**Table of gap between filled and empty levels and maximum atomic spin moment for point defects in crystals that contain lithium**

For 11 point defects in crystals that contain lithium, the gap between filled and empty levels and maximum atomic spin moment were calculated with r2SCAN+rVV10, using the unnamed code, and are collected in the table.

```
crystal	crystal structure	defect	gap between filled and empty levels (eV)	max. spin moment of an atom (μB)
Li2MnN2	P-3m1	C-doped, cell of 45 atoms	0.2	2.7
LiO	P6_3/mmc	middle pair of Co dopants, cell of 72 atoms	1.1	2.6
Li2VAlO4	Pmmn	Li vacancy, cell of 31 atoms	0.0	1.3
LiTaO3	R3c	Zn-doped, cell of 40 atoms	0.5	0.8
LiBiO3	R-3	Bi vacancy, cell of 39 atoms	0.6	0.8
LiNbO3	R3c	25% Si	0.1	0.7
SrLiTiH6	F-43m	Cd-doped, cell of 36 atoms	0.0	0.7
LiAuF6	R-3	Cd-doped, cell of 32 atoms	0.0	0.4
Li2GeO3	Cmc2_1	Al-doped, cell of 36 atoms	0.6	0.4
LiCl	Immm	Cd-doped, +1.5% biaxial strain in the (110) plane, cell of 54 atoms	0.6	0.3
Li3AsO4	Pmn2_1	Cl-doped, cell of 32 atoms	1.0	0.1
```

The 7 crystals that contain oxygen have a mean gap between filled and empty levels of 0.6 eV, against 0.2 eV for the remaining crystals. The gap between filled and empty levels and the maximum atomic spin moment do not appear to be related in any clear way here.